# Exercise: lattice parameter a, effective electron mass and band gap for a set of crystals of space group Cm that contain sulfur

Consider the following 6 crystals of space group Cm that contain sulfur. Their lattice parameter a, effective electron mass and band gap were calculated using SIESTA 5.4.2 at the PW91 level, and the results are given in the table. The mean atomic mass listed here is fixed by the formula and is not part of the computed data.

| crystal | a (Å) | electron mass (mₑ) | mean atomic mass (u) | band gap (eV) |
|---|---|---|---|---|
| Rb2K2Se3S3 | 11.01 | 0.53 | 58 | 0.72 |
| BaPbSO5 | 14.31 | 0.80 | 57 | 3.21 |
| BaPb3S2O10 | 14.16 | 0.80 | 61 | 3.27 |
| MgCd3Se2S2 | 14.14 | 0.13 | 73 | 1.06 |
| Cs2Rb2Se3S3 | 11.03 | 0.63 | 77 | 0.87 |
| Ba3PbS2O10 | 14.43 | 1.35 | 53 | 3.18 |

As a general tendency, where the lattice parameter a is larger, the effective electron mass is larger too. Compare MgCd3Se2S2 with Rb2K2Se3S3. The lattice parameter a of MgCd3Se2S2 is larger (14.14 Å against 11.01 Å), while its effective electron mass is smaller (0.13 mₑ against 0.53 mₑ). Looking down the lattice parameter a column, the values run from 11.01 Å for Rb2K2Se3S3 up to 14.43 Å for Ba3PbS2O10.